Calculated elastic constant C33 and shear modulus of crystals that contain gallium

This table gives the elastic constant C33 and shear modulus for 8 crystals that contain gallium. The values come from calculations with LDA, done in SIESTA.

```
crystal   structure  C33 (GPa)  shear modulus (GPa)
Ga2TeSe       P-6m2         39                   18
Ga2InSb3       P3m1         95                   26
AlGaSe3         R-3        137                   30
AlGaSe3         R32        138                   34
GaAs       wurtzite        160                   44
GaP        wurtzite        195                   54
GaN        wurtzite        406                  111
Sc2GaN3       P-3m1        450                  127
```

The two orders agree fully. The order by shear modulus matches the order by elastic constant C33 without exception.